## Crystals of space group P4/mmm: computed volume per atom, net spin moment per atom and density

Collected here are the volume per atom, net spin moment per atom and density of 7 crystals of space group P4/mmm, as obtained from r2SCAN+rVV10 calculations in the unnamed code. The mean atomic mass in the table is not a result of the calculations but follows from the formula.

| crystal | volume per atom (Å³) | net moment per atom (μB) | density (g/cm³) | mean atomic mass (u) |
|---|---|---|---|---|
| CsLiCoF4 | 15.649 | 0.0 | 4.17 | 39.3 |
| K2CuCl4 | 28.188 | 0.1 | 2.39 | 40.5 |
| Al2CoAg | 13.668 | 0.2 | 6.71 | 55.2 |
| Ba2HfMnO6 | 13.048 | 0.3 | 7.69 | 60.4 |
| Ba2ZrMnO6 | 13.180 | 0.3 | 6.51 | 51.7 |
| Sr3Fe2CuO6 | 13.403 | 0.6 | 5.51 | 44.5 |
| SrLaFe2O5 | 12.861 | 1.0 | 6.00 | 46.5 |

- On the whole, a larger volume per atom goes with a smaller net spin moment per atom in this table.
- Against this trend, Sr3Fe2CuO6 has a larger volume per atom than Ba2HfMnO6 (13.403 Å³ and 13.048 Å³), but a net spin moment per atom that is larger, 0.6 μB as opposed to 0.3 μB.
- Close in volume per atom (13.048 Å³ and 12.861 Å³), the crystals Ba2HfMnO6 and SrLaFe2O5 are far apart in net spin moment per atom, at 0.3 μB and 1.0 μB.
- K2CuCl4 has the largest volume per atom in the table, 28.188 Å³, and SrLaFe2O5 the smallest volume per atom, 12.861 Å³.

It should be kept in mind that such calculations say nothing about whether every one of these crystals can be made. Some exist only on paper.